### Selected crystals of space group Cm and their calculated band gaps

Listed below are 11 crystals of space group Cm together with their band gaps. These quantities were computed with revPBE, and the calculations were run in Quantum ESPRESSO. The calculations rest on crystal structures obtained beforehand by relaxation with PBEsol. The mean atomic mass requires no calculation of the crystal, since it is fixed by the chemical formula.

| crystal | mean atomic mass (u) | band gap (eV) |
|---|---|---|
| SrHfTaNbO8 | 55.66 | 3.19 |
| KAgCl2 | 54.47 | 2.25 |
| AlGaIn2P4 | 56.28 | 1.22 |
| SnSeS | 76.58 | 0.54 |
| AlGaIn2As4 | 78.25 | 0.24 |
| Si7Sn | 39.41 | 0.19 |
| HfNbAs4 | 95.18 | 0.00 |
| HfMoAs4 | 95.69 | 0.00 |
| HfCrAs4 | 88.36 | 0.00 |
| In5Ag3Au2Sn2 | 127.42 | 0.00 |
| SnTeSe | 108.43 | 0.00 |

As a rule, though with some deviations, the crystals whose band gap is larger are those whose mean atomic mass is lower. One deviation concerns AlGaIn2P4 and Si7Sn. The band gap is larger for AlGaIn2P4, at 1.22 eV against 0.19 eV, but the mean atomic mass of AlGaIn2P4, 56.28 u, is higher than that of Si7Sn, 39.41 u. Taken as a group, the 4 crystals that contain arsenic reach a mean band gap of 0.06 eV. The mean for the rest of the table is 1.06 eV.

The band gaps given by revPBE are typically lower than those found by measurement. Calculations of this kind do not establish whether all of these crystals can be synthesized, and some of them exist only as theoretical structures.